### Calculated elastic constant C44, Poisson's ratio and shear modulus of crystals of two elements

The table lists the elastic constant C44, Poisson's ratio and shear modulus of 16 crystals of two elements, calculated with SevenNet-l3i5 in SevenNet 0.13.0.

| crystal | structure | C44 (GPa) | Poisson's ratio | shear modulus (GPa) |
|---|---|---|---|---|
| CuO | P6_3mc | 7 | 0.4842 | 4.0 |
| HfNb2 | cubic Laves | 3 | 0.4812 | 5.3 |
| CuIr | P4/mmm | 78 | 0.4329 | 30.6 |
| ScAg | CsCl type | 28 | 0.3735 | 19.2 |
| In2Ni | I4/mcm | 18 | 0.3723 | 22.8 |
| Pd3Ru | Cu3Au type | 76 | 0.3649 | 58.0 |
| InSb | wurtzite | 10 | 0.3597 | 11.3 |
| WAs2 | I4/mcm | 47 | 0.3507 | 52.8 |
| VZn3 | Cu3Au type | 73 | 0.3489 | 44.1 |
| Y2O3 | P-4m2 | 18 | 0.3441 | 40.4 |
| CrNi4 | I4/m | 117 | 0.3331 | 83.3 |
| HfO2 | fluorite | 68 | 0.3079 | 111.1 |
| SnO2 | P3_221 | 7 | 0.3029 | 6.9 |
| HfN | rock salt | 91 | 0.3027 | 117.9 |
| Fe4Ni3 | I4mm | 115 | 0.2972 | 73.2 |
| Al2O3 | R-3c | 128 | 0.2432 | 141.6 |

- The shear modulus tended to be higher where the elastic constant C44 was higher, with some exceptions.
- For CuIr and WAs2, the relation was reversed: CuIr had the higher elastic constant C44 (78 GPa, compared with 47 GPa), yet its shear modulus (30.6 GPa) was lower than that of WAs2 (52.8 GPa).
- The highest shear modulus in the set belonged to Al2O3, at 141.6 GPa, while CuO had the lowest shear modulus, at 4.0 GPa.